The values in the table come from PW91 calculations in GPAW 26.7.0 and give the maximum atomic spin moment and maximum gap near the Fermi level of 15 point defects in crystals that contain oxygen. Before these calculations, the crystal structures are relaxed with PBE.

```
crystal    crystal structure                                                                  defect  max. spin moment of an atom (μB)  max. gap near the Fermi level (eV)
BeO                 wurtzite  Be vacancy, +2.4% biaxial strain in the (0001) plane, cell of 35 atoms                               0.2                               6.629
SiO2                  P3_121                                                                16.7% Al                               0.1                               5.144
Li6Hf2O7                C2/c                                               Y-doped, cell of 30 atoms                               0.1                               4.284
MgZnSi2O6                 R3                                                                  25% Ga                               0.1                               3.844
Mg2TiO4               spinel                                     Mg-on-Ti antisite, cell of 28 atoms                               0.2                               3.741
ZrSiO4                I4_1/a                                              Ta-doped, cell of 24 atoms                               0.7                               3.401
Al3GaO6                   R3                                              Sn-doped, cell of 40 atoms                               0.3                               3.160
AlGa3O6                   R3                              Ga vacancy (site 3 of 3), cell of 39 atoms                               0.3                               2.861
Mg3Zn2O5                C2/m                                            Zn vacancy, cell of 29 atoms                               0.1                               2.786
Li5SbO5                 C2/m                              Li vacancy (site 2 of 3), cell of 32 atoms                               0.1                               2.766
SiGeO4                C222_1                                                                 12.5% N                               0.3                               2.673
ScGa2InO6                 R3                                              Cd-doped, cell of 40 atoms                               0.1                               2.356
Li2TaNbO6                 R3                                            Ta vacancy, cell of 39 atoms                               0.6                               2.112
CsAlO2                 Fd-3m                                       Al interstitial, cell of 33 atoms                               0.1                               1.681
TiSnPb2O6               I4mm                                                                 16.7% F                               0.2                               1.418
```

The maximum gap near the Fermi level is largest for the Be vacancy in BeO, at 6.629 eV, and smallest for TiSnPb2O6 with 16.7% F, at 1.418 eV. Across the table, the maximum gap near the Fermi level gives no clear indication of the maximum atomic spin moment.